**Densities of states near the Fermi level across a set of crystals that contain ruthenium**

FLEUR was used with LDA to calculate densities of states near the Fermi level. The calculations cover 9 crystals that contain ruthenium. The table below gives the results. r2SCAN was used for an earlier relaxation of the crystal structures. Mean atomic masses are taken from the chemical formulas. They are not outputs of the calculations.

| crystal | DOS within 0.2 eV of the Fermi level (states/eV per atom) | mean atomic mass (u) |
|---|---|---|
| RuO2 (rutile) | 0.60 | 44 |
| Al4Ir2Ru2Mo (P3m1) | 0.75 | 88 |
| Al4CuRu (P4/mmm) | 0.35 | 45 |
| Ti3Nb2Ru5 (P2/m) | 0.74 | 83 |
| TiTaRu2 (P4/mmm) | 0.82 | 108 |
| PtRuW2 (Pmm2) | 0.78 | 166 |
| Al4Ni3Ru (P4/mmm) | 0.36 | 48 |
| NbAlRu2 (Heusler) | 0.08 | 81 |
| PtRu2W (Amm2) | 0.79 | 145 |

The density of states near the Fermi level ranges from 0.08 states/eV per atom for NbAlRu2 to 0.82 states/eV per atom for TiTaRu2. In this table, a higher density of states near the Fermi level tends to go with a higher mean atomic mass. The tendency has exceptions. The tendency does not hold for every pair. For RuO2, the density of states near the Fermi level is higher than for NbAlRu2 (0.60 states/eV per atom and 0.08 states/eV per atom), but the mean atomic mass is lower (44 u and 81 u). Averaged over the 4 crystals that contain aluminium, the density of states near the Fermi level is 0.39 states/eV per atom. Averaged over the others, it is 0.75 states/eV per atom.